Crystals of four elements: calculated effective hole mass, effective electron mass and band gap

The table lists the effective hole mass, effective electron mass and band gap of 9 crystals of four elements, calculated with r2SCAN+D3(BJ)-ATM in the unnamed code. Structural relaxation had been carried out with r2SCAN before the present calculations.

```
crystal             hole mass (mₑ)  electron mass (mₑ)  band gap (eV)
Sc2AlInO6 (R3)                 1.7               0.512          4.533
Mg2SiGeN4 (P2_1)               1.6               0.315          4.056
Sc2TaNbO8 (I-4)                1.8               2.361          3.876
ZrHf2SnO8 (R3m)                0.9               1.516          3.416
Si2Ge3SnN8 (Pm)                1.4               0.314          2.736
GaCd2AgS4 (I-42m)              0.5               0.165          1.451
LaLuNb2S8 (I-4)                1.0               1.345          1.225
GaCd2AgSe4 (I-42m)             0.3               0.095          0.886
Ga6Sb4AsP (Cm)                 0.1               0.039          0.437
```

Of the crystals in the table, Sc2TaNbO8 has the largest effective electron mass (2.361 mₑ) and Ga6Sb4AsP the smallest effective electron mass (0.039 mₑ). The effective hole mass mostly increases together with the effective electron mass. ZrHf2SnO8 departs from this trend. Its effective electron mass is larger than that of Mg2SiGeN4 (1.516 mₑ against 0.315 mₑ), yet its effective hole mass is smaller (0.9 mₑ against 1.6 mₑ). Separating the 3 crystals that contain oxygen from the rest gives a mean effective electron mass of 1.463 mₑ for this group and 0.379 mₑ for the remainder.